**Computed mean nearest-neighbour distance and density of crystals that contain chromium**

Listed are 19 crystals that contain chromium with their mean nearest-neighbour distance and density, as calculated in SevenNet with SevenNet-l3i5. Mean atomic masses were taken from the formulas and were not a result of the calculations.

<table>
<tr><th>crystal</th><th>structure</th><th>mean nearest-neighbour distance (Å)</th><th>mean atomic mass (u)</th><th>density (g/cm³)</th></tr>
<tr><td>Ta7CrN8</td><td>P-3m1</td><td>2.220</td><td>89</td><td>13.825</td></tr>
<tr><td>Cr3Pt</td><td>P6_3/mmc</td><td>2.491</td><td>88</td><td>11.354</td></tr>
<tr><td>HfCr3N4</td><td>Pm-3m</td><td>2.140</td><td>49</td><td>8.274</td></tr>
<tr><td>Cr3Mo</td><td>Cmmm</td><td>2.453</td><td>63</td><td>8.163</td></tr>
<tr><td>Cr2MoGe6</td><td>C222</td><td>2.586</td><td>71</td><td>7.927</td></tr>
<tr><td>Nb2CrN3</td><td>P-6m2</td><td>2.126</td><td>47</td><td>7.624</td></tr>
<tr><td>Nb2Cr2CN</td><td>P4mm</td><td>2.064</td><td>53</td><td>7.523</td></tr>
<tr><td>Cr2MoN3</td><td>P-62m</td><td>2.078</td><td>40</td><td>7.520</td></tr>
<tr><td>VCr</td><td>CsCl type</td><td>2.528</td><td>51</td><td>6.874</td></tr>
<tr><td>CrAgSe2</td><td>R3m</td><td>2.557</td><td>79</td><td>6.115</td></tr>
<tr><td>Ti3CrN4</td><td>Pm-3m</td><td>2.116</td><td>31</td><td>5.513</td></tr>
<tr><td>Ti2Cr2C3</td><td>C2/m</td><td>1.998</td><td>34</td><td>5.337</td></tr>
<tr><td>Nb3CrO8</td><td>Immm</td><td>2.021</td><td>38</td><td>5.212</td></tr>
<tr><td>CrAl10W</td><td>P312</td><td>2.724</td><td>42</td><td>4.602</td></tr>
<tr><td>V3CrO8</td><td>Immm</td><td>1.917</td><td>28</td><td>4.449</td></tr>
<tr><td>CrB4</td><td>Immm</td><td>1.803</td><td>19</td><td>4.255</td></tr>
<tr><td>CrF3</td><td>R-3c</td><td>1.949</td><td>27</td><td>3.567</td></tr>
<tr><td>KCr2FeO8</td><td>C2/m</td><td>1.788</td><td>27</td><td>2.781</td></tr>
<tr><td>KNa2CrF6</td><td>Fm-3m</td><td>2.225</td><td>25</td><td>2.456</td></tr>
</table>

In most pairs of crystals, the one with the larger mean nearest-neighbour distance also had the higher mean atomic mass. Against this tendency, CrAl10W had a larger mean nearest-neighbour distance than Ta7CrN8 (2.724 Å and 2.220 Å) but a lower mean atomic mass (42 u and 89 u). The tendency also failed for KNa2CrF6 compared with Nb2Cr2CN: the mean nearest-neighbour distance was 2.225 Å for KNa2CrF6 and 2.064 Å for Nb2Cr2CN, so KNa2CrF6 had the larger mean nearest-neighbour distance, but the mean atomic mass of KNa2CrF6 (25 u) was lower than that of Nb2Cr2CN (53 u). A similar mean nearest-neighbour distance (2.491 Å for Cr3Pt, 2.528 Å for VCr) did not mean a similar mean atomic mass, which came out as 88 u and 51 u. In mean nearest-neighbour distance, the table spanned 1.788 Å (KCr2FeO8) to 2.724 Å (CrAl10W).